Computed volume per atom, lattice parameter c and lattice parameter b for crystals of space group Pmmm that contain oxygen

The table below lists the calculated volume per atom, lattice parameter c and lattice parameter b of 6 crystals of space group Pmmm that contain oxygen. All values were obtained with PBE+D3 in CP2K 2026.2.

```json
[
  {"crystal": "SiGeO4", "volume per atom (Å³)": 8.879, "c (Å)": 6.17, "b (Å)": 6.154},
  {"crystal": "Si2GeSnO8", "volume per atom (Å³)": 9.523, "c (Å)": 6.35, "b (Å)": 6.217},
  {"crystal": "SiGe2SnO8", "volume per atom (Å³)": 10.054, "c (Å)": 6.45, "b (Å)": 6.323},
  {"crystal": "Li2SiPbO4", "volume per atom (Å³)": 10.764, "c (Å)": 7.22, "b (Å)": 4.252},
  {"crystal": "Ag2SiPbO4", "volume per atom (Å³)": 12.876, "c (Å)": 7.99, "b (Å)": 4.596},
  {"crystal": "Te3O4", "volume per atom (Å³)": 22.810, "c (Å)": 8.78, "b (Å)": 6.497}
]
```

The largest volume per atom in the table belongs to Te3O4 (22.810 Å³), and the smallest belongs to SiGeO4 (8.879 Å³). Every crystal holds the same place in the ranking by volume per atom as in the ranking by lattice parameter c. Of the entries, 3 crystals contain germanium, and their mean volume per atom is 9.485 Å³, whereas the remaining crystals average 15.483 Å³.